## Table of density of states near the Fermi level, distance to the site's neighbours and substitution energy: zirconium-doped crystals

I computed the density of states near the Fermi level, distance to the site's neighbours and substitution energy for 11 zirconium-doped crystals with PBEsol, using the unnamed code, and collect the results in the following table.

| crystal | crystal structure | defect | DOS within 0.4 eV of the Fermi level (states/eV per atom) | mean distance to neighbours (Å) | substitution energy (eV) |
|---|---|---|---|---|---|
| Ta2GaC | P6_3/mmc | Zr-doped, cell of 32 atoms | 0.351 | 2.2458 | -0.58 |
| Hf2InN | P6_3/mmc | Zr-doped, cell of 32 atoms | 0.346 | 2.2670 | -0.19 |
| Ti3TaSi8 | Cm | Zr-doped, cell of 24 atoms | 0.339 | 2.7301 | -0.14 |
| WMo2 | CdI2 type | Zr-doped, cell of 27 atoms | 0.540 | 2.7679 | -0.11 |
| HfTi4N5 | R-3m | Zr-doped, cell of 40 atoms | 0.395 | 2.2267 | 0.00 |
| Sc4Ir7Si6 | Im-3m | Zr-doped, cell of 34 atoms | 0.425 | 2.8567 | 0.00 |
| HfTaCN | Cm | Zr-doped, cell of 24 atoms | 0.256 | 2.2780 | 0.02 |
| TiAl | P4/mmm | Zr-doped, cell of 32 atoms | 0.892 | 2.8702 | 0.05 |
| Ta15W | Pm-3m | Zr-doped, cell of 32 atoms | 1.240 | 2.9152 | 0.38 |
| YMgAg | P-62m | Zr-doped, cell of 27 atoms | 0.859 | 3.1636 | 0.97 |
| NiSi2 | fluorite | Zr-doped, cell of 24 atoms | 0.377 | 2.6214 | 2.74 |

Crystals with a larger distance to the site's neighbours mostly have a higher density of states near the Fermi level as well. The tendency does not hold for Zr-doped Ti3TaSi8 and Zr-doped HfTi4N5: although the distance to the site's neighbours of Zr-doped Ti3TaSi8 (2.7301 Å) is larger than that of Zr-doped HfTi4N5 (2.2267 Å), the density of states near the Fermi level of Zr-doped Ti3TaSi8 (0.339 states/eV per atom) is lower than that of Zr-doped HfTi4N5 (0.395 states/eV per atom). The distance to the site's neighbours ranges from 2.2267 Å for Zr-doped HfTi4N5 up to 3.1636 Å for Zr-doped YMgAg. I average the distance to the site's neighbours separately: 2.2572 Å for the 3 crystals that contain nitrogen, and 2.7714 Å for the rest.